This step of the workflow collects the work function and density of states near the Fermi level of 10 films with (001) faces, each calculated with r2SCAN+rVV10 using VASP. The crystal structures used here were relaxed beforehand with PBEsol.

```
crystal          crystal structure    film  work function (eV)  DOS within 0.2 eV of the Fermi level (states/eV per atom)
NbPS(001)                     Immm  11.9 Å                 5.2                                                        0.3
AuSb2(001)                    Pa-3  10.0 Å                 4.4                                                        0.3
TiGe2(001)                    Fddd   6.5 Å                 4.2                                                        1.0
TiSiGe(001)                   C2/c   4.3 Å                 3.9                                                        0.7
TaW2Mo(001)                   C2/c   9.0 Å                 4.8                                                        0.6
GaPd2(001)                    Pnma   3.9 Å                 4.7                                                        0.5
NiPd2IrGe2(001)              P-4m2   6.4 Å                 4.8                                                        0.6
Al2Cu(001)                    P2/m   6.5 Å                 4.4                                                        0.4
ReSi(001)                    P2_13   9.5 Å                 4.6                                                        0.5
Ti3Nb2N5(001)                 Immm  22.8 Å                 3.4                                                        0.4
```

The two ends of the work function column are NbPS(001), whose value of 5.2 eV is the largest, and Ti3Nb2N5(001), whose value of 3.4 eV is the smallest. There is no clear connection here between the density of states near the Fermi level and the work function. If only the 3 crystals that contain titanium are considered, the mean work function is 3.8 eV. The remaining crystals give a mean of 4.7 eV.